**Crystals of space group C2/m that contain chlorine and their calculated minimum optical phonon frequency, maximum zone-centre phonon frequency without LO shift, formation energy and mean nearest-neighbour distance**

Using UPET with PET-MAD-S 1.6, we computed the minimum optical phonon frequency, maximum zone-centre phonon frequency without LO shift, formation energy and mean nearest-neighbour distance of 6 crystals of space group C2/m that contain chlorine, and the table reports the results.

| crystal | min. optical phonon at Γ (cm⁻¹) | max. phonon at Γ, no LO shift (cm⁻¹) | formation energy (eV/atom) | mean nearest-neighbour distance (Å) |
|---|---|---|---|---|
| K5Br2Cl3 | 56.59 | 156 | -2.192 | 3.17 |
| NaAg4Cl5 | 33.95 | 196 | -0.936 | 2.78 |
| Ba4P2ClF | -64.14 | 242 | -2.117 | 3.17 |
| Zn3Sb2S2Cl8 | -73.13 | 400 | -0.982 | 2.46 |
| Ta2Cl | -82.49 | 244 | -0.217 | 2.62 |
| Zn3As2S2Cl8 | -116.86 | 399 | -0.838 | 2.34 |

Crystals with a higher minimum optical phonon frequency tend to have a larger mean nearest-neighbour distance as well, although the trend is not strict. Compared with Ba4P2ClF, NaAg4Cl5 has a higher minimum optical phonon frequency (33.95 cm⁻¹ versus -64.14 cm⁻¹) but a mean nearest-neighbour distance that is smaller (2.78 Å versus 3.17 Å), contrary to the general tendency. The values of the minimum optical phonon frequency span a range between Zn3As2S2Cl8, at -116.86 cm⁻¹, and K5Br2Cl3, at 56.59 cm⁻¹. Negative entries in the table of phonon frequencies correspond to imaginary frequencies. Their presence shows that the structure, as given, is not stable.